# Results for crystals that contain niobium: bulk modulus, minimum optical phonon frequency and formation energy

We calculated the bulk modulus, minimum optical phonon frequency and formation energy of 11 crystals that contain niobium with PBEsol, using Quantum ESPRESSO, and the results are given below.

```
crystal                bulk modulus (GPa)  min. optical phonon at Γ (cm⁻¹)  formation energy (eV/atom)
NbMo (Cmme)                           228                           108.14                      -0.065
Li3NbO8 (I-42m)                        55                           -55.05                      -1.437
NbAl6W (Cmmm)                         144                            74.37                      -0.266
TaNbSi (P3m1)                         171                           137.62                      -0.059
NbCo2Cu (P4/mmm)                      224                           146.80                      -0.010
HfNbC2 (P4/mmm)                       287                           192.75                      -0.829
NbGaPt (half-Heusler)                 184                           191.45                      -0.604
YNbO4 (P2_1)                          150                           108.33                      -3.195
Li2TaNbO6 (Amm2)                       74                            63.96                      -2.548
TiNbCN (P4/mmm)                       307                           236.64                      -1.236
Nb7Mo (I4/mmm)                        192                           112.29                      -0.032
```

The lowest minimum optical phonon frequency in the table belonged to Li3NbO8 (-55.05 cm⁻¹), the highest to TiNbCN (236.64 cm⁻¹). Where the minimum optical phonon frequency was higher, the bulk modulus was usually higher too. TaNbSi and NbMo went against this. TaNbSi had the higher minimum optical phonon frequency, 137.62 cm⁻¹ against 108.14 cm⁻¹, but its bulk modulus, 171 GPa, was lower than the 228 GPa of NbMo. For the crystals that contain oxygen, 3 in all, the mean minimum optical phonon frequency came to 39.08 cm⁻¹. The others averaged 150.01 cm⁻¹.

Where the table showed a negative phonon frequency, this stood for an imaginary frequency, and the structure was therefore not stable in this form.